For 9 point defects in crystals that contain aluminium, the maximum shift of a host atom, outward shift of the neighbours and defect formation energy listed here were calculated with PBE, using GPAW 26.7.0.

| crystal | crystal structure | defect | max. shift of a host atom (Å) | mean outward shift of neighbours (Å) | defect formation energy (eV) |
|---|---|---|---|---|---|
| AlCoMo2 | F-43m | Mo vacancy (next to 4 Co and 4 Mo), cell of 31 atoms | 0.21 | -0.050 | 1.98 |
| Al | P6_3/mmc | Al vacancy (site 2 of 2), cell of 47 atoms | 0.06 | -0.050 | 0.58 |
| Al2BAs3 | P3m1 | As-on-Al antisite (site 2 of 2), cell of 24 atoms | 0.14 | 0.127 | 2.23 |
| Al2AsP | P-4m2 | As-on-P antisite, cell of 32 atoms | 0.07 | 0.066 | 0.29 |
| AlB2P3 | P3m1 | P-on-B antisite (site 2 of 2), cell of 24 atoms | 0.22 | 0.215 | 2.11 |
| GaAlAs2 | P-4m2 | Al-on-Ga antisite, cell of 32 atoms | 0.01 | -0.013 | -0.28 |
| AlN | I4/mmm | Al vacancy, −2% biaxial strain in the (001) plane, cell of 31 atoms | 0.11 | 0.081 | 5.07 |
| ZnAl | R-3m | Zn-on-Al antisite, cell of 50 atoms | 0.01 | -0.009 | 0.09 |
| AlCu | R-3m | Al-on-Cu antisite, cell of 32 atoms | 0.08 | 0.024 | 0.01 |

Of the crystals listed, the Al vacancy in AlN has the highest defect formation energy, 5.07 eV, and the Al-on-Ga antisite in GaAlAs2 the lowest, -0.28 eV. Crystals with a higher defect formation energy mostly have a larger maximum shift of a host atom as well. An exception appears with the Al vacancy in Al and the Al-on-Cu antisite in AlCu. Although the Al vacancy in Al has the higher defect formation energy (0.58 eV against 0.01 eV), its maximum shift of a host atom of 0.06 Å is smaller than the 0.08 Å of the Al-on-Cu antisite in AlCu.

All defects considered here are neutral, with energies given for atoms exchanged with the pure elements.